Calculated electron affinity, minimum direct gap and ionisation energy of films that contain arsenic

For 8 films that contain arsenic, we calculated the electron affinity, minimum direct gap and ionisation energy with PBE+D3(BJ), using PySCF, and collect the results in the following table. All structures were taken from an earlier relaxation with PBEsol.

```
crystal	crystal structure	film	electron affinity (eV)	minimum direct gap (eV)	ionisation energy (eV)
In3SbAsP(11-20)	P3m1	4.4 Å	3.54	1.705	5.019
Al2B3As5(11-20)	R3m	3.6 Å	3.83	1.513	5.338
AsP(11-20)	R3m	5.4 Å	4.57	0.544	4.911
Al2AsP(010)	Pmc2_1	20.4 Å	3.85	1.650	5.267
InAs(110)	–	9 Å, As at the surface	4.00	0.887	4.887
In2AsN(110)	–	9 Å, N at the surface	4.67	0.164	4.832
In2AsP(110)	–	9 Å, P at the surface	4.26	0.940	5.202
In2SbAs(110)	–	9 Å, Sb at the surface	3.74	0.653	4.393
```

In most cases, a larger electron affinity goes together with a smaller minimum direct gap. A comparison of Al2AsP(010) with In2SbAs(110) runs against this tendency: Al2AsP(010) has a larger electron affinity (3.85 eV against 3.74 eV), and yet its minimum direct gap, 1.650 eV, is larger than the 0.653 eV of In2SbAs(110). The electron affinity ranges from 3.54 eV for In3SbAsP(11-20) to 4.67 eV for In2AsN(110).